# Formation energy, volume per atom and net spin moment per atom of crystals that contain zirconium from calculation

Calculations with PBE in VASP supplied the formation energy, volume per atom and net spin moment per atom shown here for 10 crystals that contain zirconium. Mean atomic mass is not a calculated result but follows from the chemical formula. Densities calculated with PBE are usually slightly too low, since its volumes are slightly larger than measured.

| crystal | structure | formation energy (eV/atom) | volume per atom (Å³) | mean atomic mass (u) | net moment per atom (μB) |
|---|---|---|---|---|---|
| Ba2ZrRuO6 | P4/mmm | -2.512 | 14.27 | 56 | 0.21 |
| ZrHf2Cr2N5 | I4/mmm | -1.204 | 10.90 | 62 | 0.54 |
| ZrHfCr2N4 | P2/m | -1.100 | 10.30 | 54 | 0.51 |
| Zr2Mn3P3 | Ama2 | -0.615 | 16.42 | 55 | 0.00 |
| Zr10CrSb5 | I422 | -0.591 | 21.80 | 98 | 0.06 |
| ZrRuN2 | P4/mmm | -0.547 | 11.11 | 55 | 0.13 |
| Zr2Ga8Co | P4/mmm | -0.437 | 16.78 | 73 | 0.00 |
| ZrAl8Fe4 | I4/mmm | -0.431 | 14.12 | 41 | 0.37 |
| Zr3V3C | Fd-3m | -0.210 | 16.34 | 63 | 0.00 |
| ZrCr6Ga6 | Immm | -0.124 | 14.38 | 63 | 0.00 |

Among all entries, Zr10CrSb5 shows the largest volume per atom (21.80 Å³) and ZrHfCr2N4 the smallest (10.30 Å³). Crystals with a larger volume per atom mostly have a smaller net spin moment per atom, though there are exceptions. Consider Zr10CrSb5 and Zr3V3C. Although the volume per atom of Zr10CrSb5 is larger (21.80 Å³ against 16.34 Å³), its net spin moment per atom is larger: 0.06 μB against 0.00 μB. Splitting the table, the 3 crystals that contain nitrogen average 10.77 Å³ in volume per atom, while the others average 16.30 Å³.